For 12 crystals that contain ruthenium, the maximum atomic spin moment and mean nearest-neighbour distance were calculated with r2SCAN in VASP and are given in the table. Values of the mean atomic mass derive from the formula rather than from the calculations.

| crystal | mean atomic mass (u) | max. spin moment of an atom (μB) | mean nearest-neighbour distance (Å) |
|---|---|---|---|
| SrCaRu2O6 (Imm2) | 42.58 | 1.4 | 2.0642 |
| CoRu3 (Pmm2) | 90.54 | 1.4 | 2.5857 |
| AlCoAgRu (F-43m) | 73.71 | 1.7 | 2.6320 |
| Y2Ru2O7 (Fd-3m) | 44.72 | 1.6 | 2.0565 |
| FeRuBi2O6 (R-3m) | 67.09 | 4.0 | 2.0665 |
| V2MnRuO6 (R3) | 35.39 | 4.0 | 1.9610 |
| Li3PdRu3O8 (R-3m) | 37.23 | 0.9 | 2.0625 |
| Co6NiRu (Pmm2) | 64.17 | 1.9 | 2.4536 |
| Ba2TaRuO6 (P4/mmm) | 65.27 | 0.8 | 2.1557 |
| GdRu2Pb2 (I4/mmm) | 154.76 | 6.8 | 2.7998 |
| Sr2TaRuO6 (P4/mmm) | 55.33 | 0.8 | 2.1192 |
| Ba2HfRuO6 (Fm-3m) | 65.02 | 1.4 | 2.1917 |

- The mean nearest-neighbour distance mostly increases along with the mean atomic mass.
- FeRuBi2O6 does not follow this tendency. Compared with Co6NiRu, it has the higher mean atomic mass (67.09 u against 64.17 u), but the smaller mean nearest-neighbour distance (2.0665 Å against 2.4536 Å).
- The largest mean nearest-neighbour distance in the table is found for GdRu2Pb2 (2.7998 Å), the smallest for V2MnRuO6 (1.9610 Å).